## Calculated elastic constant C13, elastic constant C12 and elastic constant C33 of crystals that contain phosphorus

Below, 11 crystals that contain phosphorus are listed together with their elastic constant C13, elastic constant C12 and elastic constant C33. All values were obtained from calculations with SevenNet-0 in SevenNet.

```
crystal     structure  C13 (GPa)  C12 (GPa)  C33 (GPa)
Sr3BPO3      P6_3/mmc      30.22      41.36         52
Fe4SbP           P4mm      92.96     106.33        166
ZrNiP2         P4/nmm     119.83     114.56        216
Co4GeP          P-6m2     120.42     458.63        291
AlIn2As2P       I-4m2      43.97      34.41         82
Al4GaP5           I-4      68.04      61.99        111
B2AsP           P-4m2     119.20      75.00        192
ZrIrP2         P4/nmm     115.61     146.92        215
Ga2In5As6P        R3m      30.72      35.06         76
Al2PN            R-3m     102.69     225.20        339
GaBP2            P3m1      72.35      75.15        226
```

The highest elastic constant C33 in the table is found for Al2PN (339 GPa), the lowest for Sr3BPO3 (52 GPa). A higher elastic constant C12 is in general accompanied by a higher elastic constant C33. One departure is seen for Sr3BPO3, whose elastic constant C12 of 41.36 GPa is higher than the 34.41 GPa of AlIn2As2P, while its elastic constant C33 of 52 GPa is lower than the 82 GPa of AlIn2As2P. A similar exception is presented by ZrIrP2 in comparison with GaBP2. Although a higher elastic constant C12 is computed for ZrIrP2 (146.92 GPa, against 75.15 GPa for GaBP2), an elastic constant C33 of 215 GPa is obtained, which is lower than the value of 226 GPa for GaBP2. The 3 crystals that contain arsenic have a mean elastic constant C33 of 117 GPa, against 202 GPa for the remaining ones. The ability to make all of these crystals is not demonstrated by such calculations, and some of them are known only on paper.